Net spin moments per atom of crystals that contain iron

The net spin moments per atom in this table come from revTPSS calculations in VASP and cover 10 crystals that contain iron. I used structures that had already been relaxed with PBE. Mean atomic masses are not from the calculations but from the formulas.

| crystal | net moment per atom (μB) | mean atomic mass (u) |
|---|---|---|
| FePO4 (Cmcm) | 0.8 | 25.14 |
| Fe5SiB2 (I4/mcm) | 1.2 | 41.12 |
| Sc2GaFe3 (P6_3/mmc) | 0.7 | 54.53 |
| Fe2CoNi (P-6m2) | 1.9 | 57.33 |
| FeCoNi (I4mm) | 1.7 | 57.82 |
| ZnFe2Co (P4/mmm) | 1.7 | 59.00 |
| AlFeBi2O6 (R3) | 0.5 | 59.68 |
| Fe2Co3Cu3 (P-4m2) | 1.3 | 59.89 |
| FeTe (NiAs type) | 1.0 | 91.72 |
| Fe2Co3Au3 (P-4m2) | 1.4 | 109.92 |

I see no clear relation between mean atomic mass and net spin moment per atom in this table. AlFeBi2O6 and Fe2Co3Cu3 have nearly the same mean atomic mass (59.68 u and 59.89 u), but clearly different net spin moments per atom (0.5 μB and 1.3 μB). Mean net spin moment per atom: 1.6 μB for the 5 crystals that contain cobalt, 0.8 μB for all others. The largest net spin moment per atom in the table belongs to Fe2CoNi (1.9 μB), the smallest to AlFeBi2O6 (0.5 μB).